The table below lists the net spin moment per atom and density of 9 crystals of space group P4/mmm. I calculated all values with PBE in VASP.

| crystal | net moment per atom (μB) | density (g/cm³) |
|---|---|---|
| Mn2FePt9 | 1.1 | 17.65 |
| MnFePd6 | 1.1 | 10.47 |
| Ti2Ta2Co5Ni | 0.4 | 10.17 |
| ZrCrRu2 | 0.6 | 9.26 |
| Co3NiCu4 | 0.7 | 8.86 |
| CoCu3 | 0.4 | 8.77 |
| Sr2MnSnO6 | 0.3 | 5.83 |
| SrFeCO2 | 0.3 | 5.20 |
| Ca2Mn2N | 0.0 | 3.53 |

Crystals with a larger net spin moment per atom mostly have a higher density as well. I note an exception in Co3NiCu4 and Ti2Ta2Co5Ni: Co3NiCu4 has the larger net spin moment per atom (0.7 μB, against 0.4 μB for Ti2Ta2Co5Ni), while its density of 8.86 g/cm³ is lower than the 10.17 g/cm³ of Ti2Ta2Co5Ni.